# The band gap, density, formation energy and mean nearest-neighbour distance of crystals that contain boron

For 7 crystals that contain boron, we calculated the band gap, density, formation energy and mean nearest-neighbour distance with r2SCAN, using GPAW, and gathered the results in the table.

| crystal | structure | band gap (eV) | density (g/cm³) | formation energy (eV/atom) | mean nearest-neighbour distance (Å) |
|---|---|---|---|---|---|
| Al3BSb2As2 | Amm2 | 0.2 | 4.31 | −0.128 | 2.38 |
| Ga2BSbAs2 | I-4m2 | 0.3 | 5.47 | −0.014 | 2.36 |
| InBSbP | P3m1 | 0.0 | 5.60 | −0.043 | 2.22 |
| B12BiSb2As3P6 | Pm | 0.7 | 5.00 | −0.051 | 2.04 |
| VB | Cmcm | 0.0 | 5.68 | −0.894 | 2.01 |
| Ta3B2C | Amm2 | 0.0 | 13.27 | −0.410 | 1.97 |
| Sc2InBN4 | P3m1 | 1.3 | 4.41 | −0.852 | 1.90 |

There is a clear tendency here for a larger band gap to come with a lower density. Not every crystal fits. B12BiSb2As3P6 has a band gap of 0.7 eV and Al3BSb2As2 one of 0.2 eV, so the band gap of B12BiSb2As3P6 is larger. Yet the density of B12BiSb2As3P6 is higher: 5.00 g/cm³ against 4.31 g/cm³.